We calculated the band gaps of 19 crystals of two elements with GLLB-SC in GPAW 26.7.0, and the results are listed below. The atomic positions and cell shapes were relaxed in advance, using PBEsol. The mean atomic mass is fixed by the formula, so it is not a calculated result like the rest.

<table>
<tr><th>crystal</th><th>structure</th><th>mean atomic mass (u)</th><th>band gap (eV)</th></tr>
<tr><td>K2S</td><td>P6_3/mmc</td><td>36.75</td><td>5.515</td></tr>
<tr><td>Si5Ge3</td><td>P-43m</td><td>44.79</td><td>0.832</td></tr>
<tr><td>CdCl2</td><td>Pnnm</td><td>61.10</td><td>4.781</td></tr>
<tr><td>LiI</td><td>wurtzite</td><td>66.92</td><td>7.351</td></tr>
<tr><td>In2S3</td><td>Cc</td><td>65.16</td><td>3.090</td></tr>
<tr><td>TiO2</td><td>rutile</td><td>26.62</td><td>3.816</td></tr>
<tr><td>BP</td><td>zinc blende</td><td>20.89</td><td>1.810</td></tr>
<tr><td>Cu2O</td><td>Pn-3m</td><td>47.70</td><td>1.152</td></tr>
<tr><td>Si5Ge</td><td>Pm</td><td>35.51</td><td>0.830</td></tr>
<tr><td>Nb2O5</td><td>I4/mmm</td><td>37.97</td><td>2.982</td></tr>
<tr><td>SiO2</td><td>Ima2</td><td>20.03</td><td>10.334</td></tr>
<tr><td>K3As</td><td>Fm-3m</td><td>48.05</td><td>2.897</td></tr>
<tr><td>SiGe3</td><td>P6_3mc</td><td>61.49</td><td>0.448</td></tr>
<tr><td>RuP2</td><td>Pnnm</td><td>54.34</td><td>0.664</td></tr>
<tr><td>MgTe</td><td>zinc blende</td><td>75.95</td><td>4.527</td></tr>
<tr><td>NaF</td><td>rock salt</td><td>20.99</td><td>12.327</td></tr>
<tr><td>ZrS2</td><td>P2_1/c</td><td>51.78</td><td>1.437</td></tr>
<tr><td>HfO2</td><td>rutile</td><td>70.16</td><td>7.007</td></tr>
<tr><td>GeO2</td><td>P3_121</td><td>34.88</td><td>6.280</td></tr>
</table>

Sorting by band gap leaves the mean atomic mass scattered without a clear pattern. The band gap ranges from 0.448 eV for SiGe3 up to 12.327 eV for NaF.